With the unnamed code, the outward shift of the neighbours and defect formation energy were computed at the PBE level for 7 phosphorus vacancies, which are collected in the following table.

| crystal | crystal structure | defect | mean outward shift of neighbours (Å) | defect formation energy (eV) |
|---|---|---|---|---|
| In4AsP3 | P-43m | P vacancy, cell of 31 atoms | -0.3 | 2.450 |
| TaNbAsP | Imm2 | P vacancy, cell of 35 atoms | 0.0 | 4.393 |
| AlGa3P4 | Amm2 | P vacancy (next to 4 Ga), cell of 31 atoms | -0.2 | 3.396 |
| Ta2AsP | Imm2 | P vacancy, cell of 35 atoms | 0.0 | 4.427 |
| Ga2AsP | C2 | P vacancy (site 1 of 3), cell of 35 atoms | -0.2 | 3.226 |
| Mg4P2Se | P4/mmm | P vacancy, cell of 27 atoms | 0.2 | 0.136 |
| Ga4In3As2P5 | Cm | P vacancy (site 3 of 5), cell of 27 atoms | -0.2 | 2.460 |

Within this set of crystals, the outward shift of the neighbours cannot be inferred from the defect formation energy, since no clear connection between the two is present.